Listed below are the minimum direct gap, electron affinity and ionisation energy of 8 films that contain gallium. All values were obtained from calculations with PBEsol+D3 in SIESTA. All calculations were performed on structures previously relaxed with PBE.

| crystal | crystal structure | film | minimum direct gap (eV) | electron affinity (eV) | ionisation energy (eV) |
|---|---|---|---|---|---|
| AlGaO3(11-20) | R3c | 7.4 Å | 2.1 | 4.97 | 7.054 |
| GaAlSb2(11-20) | R3m | 11.0 Å | 0.6 | 4.00 | 4.593 |
| AlGa2SbAs2(010) | Cm | 8.4 Å | 1.1 | 3.90 | 4.869 |
| AlGa5N6(10-10) | P31m | 14.4 Å | 2.0 | 3.89 | 5.880 |
| AlGa4Sb5(11-20) | R3m | 8.8 Å | 1.0 | 3.86 | 4.540 |
| Ga2InP3(110) | Cmc2_1 | 11.7 Å | 1.7 | 3.79 | 5.238 |
| AlGa2AsP2(11-20) | P3m1 | 4.0 Å | 2.0 | 3.64 | 5.564 |
| CsGaS2(001) | C2/c | 13.8 Å | 2.7 | 2.24 | 4.984 |

As a rule, the crystals with the larger minimum direct gap are also those with the higher ionisation energy. This does not hold for CsGaS2(001) and AlGa5N6(10-10). The minimum direct gap of CsGaS2(001) is larger (2.7 eV against 2.0 eV), but its ionisation energy is lower (4.984 eV against 5.880 eV). Of the crystals listed, AlGaO3(11-20) has the highest ionisation energy, at 7.054 eV, and AlGa4Sb5(11-20) the lowest, at 4.540 eV. Taken together, the 3 crystals that contain antimony give a mean ionisation energy of 4.667 eV, the remaining ones a mean of 5.744 eV.